For 10 crystals of space group Amm2 that contain phosphorus, I calculated the lattice parameter b and lattice parameter a with WC in GPAW. The results are in the table below.

| crystal | b (Å) | a (Å) |
|---|---|---|
| Al4AsP3 | 7.8139 | 3.909 |
| Al2GaInP4 | 7.8967 | 3.942 |
| Al4As3P | 7.9618 | 3.981 |
| Ga4As3P | 7.9728 | 3.986 |
| Al4SbP3 | 7.9862 | 3.987 |
| Ga4SbP3 | 7.9846 | 3.988 |
| Ga2In2AsP3 | 8.0737 | 4.049 |
| AlGaIn2AsP3 | 8.0723 | 4.051 |
| In4AsP3 | 8.3761 | 4.189 |
| In4SbP3 | 8.5446 | 4.260 |

Crystals with a larger lattice parameter b tend, on the whole, to have a larger lattice parameter a as well. This does not hold for Al4SbP3 and Ga4SbP3. The lattice parameter b of Al4SbP3 is larger, at 7.9862 Å against 7.9846 Å, but its lattice parameter a is smaller, at 3.987 Å against 3.988 Å.

The lattice parameter a ranges from 3.909 Å for Al4AsP3 to 4.260 Å for In4SbP3. In the series Al4SbP3 3.987 Å, Ga4SbP3 3.988 Å, In4SbP3 4.260 Å, where only one element changes down a group of the periodic table, the lattice parameter a rises at each step. Of the crystals in the table, 5 contain indium. Their mean lattice parameter a is 4.098 Å, while that of the others is 3.970 Å.